## Computed minimum direct gap, density and volume per atom of crystals of space group Pmc2_1

The table gives minimum direct gap, density and volume per atom of 8 crystals of space group Pmc2_1. These are calculated values, obtained with rVV10 in the unnamed plane-wave code. Note on the mass column: it is taken from the formula and was not calculated.

| crystal | minimum direct gap (eV) | density (g/cm³) | volume per atom (Å³) | mean atomic mass (u) |
|---|---|---|---|---|
| Ge2TeSe | 0.547 | 5.26 | 27.7 | 88.0 |
| GeSnSe2 | 0.909 | 5.38 | 26.9 | 87.3 |
| Ge2SeS | 1.264 | 4.51 | 23.6 | 64.1 |
| GeSnS2 | 1.347 | 4.41 | 24.0 | 63.9 |
| AlInP2 | 1.413 | 3.58 | 23.6 | 50.9 |
| WMoO6 | 2.375 | 6.06 | 12.9 | 47.0 |
| H4SeCN2 | 2.635 | 2.17 | 11.8 | 15.4 |
| H4CSN2 | 3.136 | 1.48 | 10.7 | 9.5 |

Sorted by minimum direct gap, the crystals stand in exactly the reverse order of that by mean atomic mass. There is no exception. The 4 crystals that contain germanium have a mean minimum direct gap of 1.017 eV. The others average 2.390 eV.